For 11 crystals that contain indium, we calculated the Debye temperature and elastic constant C44 with PBE, using the unnamed code. The results are collected in the table below.

| crystal | elastic Debye temperature (K) | C44 (GPa) |
|---|---|---|
| Ga3In2N5 (R-3m) | 524.1 | 100.7 |
| GaInO3 (P6_3/mmc) | 489.7 | 87.8 |
| AlGaIn2O6 (R3) | 525.0 | 67.6 |
| AlInAs2 (P-4m2) | 291.9 | 40.8 |
| GaIn4As5 (I-4m2) | 245.5 | 35.1 |
| InP (rock salt) | 301.5 | 27.6 |
| In4SbAsP2 (R3m) | 234.6 | 21.9 |
| AlGa2In2Sb5 (R3m) | 220.6 | 21.1 |
| ScInCu2O4 (P-3m1) | 390.3 | 20.0 |
| In2S3 (R-3c) | 258.6 | 17.7 |
| GaInSe3 (R-3) | 192.0 | 10.0 |

In most cases, the crystal with the higher elastic constant C44 also has the higher Debye temperature. Against the tendency, the Debye temperature of GaIn4As5 is lower than that of ScInCu2O4 (245.5 K against 390.3 K), even though GaIn4As5 has the higher elastic constant C44 (35.1 GPa against 20.0 GPa).

Averaged over the 6 crystals that contain gallium, the elastic constant C44 is 53.7 GPa. For the rest it is 25.6 GPa. The highest elastic constant C44 belongs to Ga3In2N5, at 100.7 GPa. The lowest belongs to GaInSe3, at 10.0 GPa.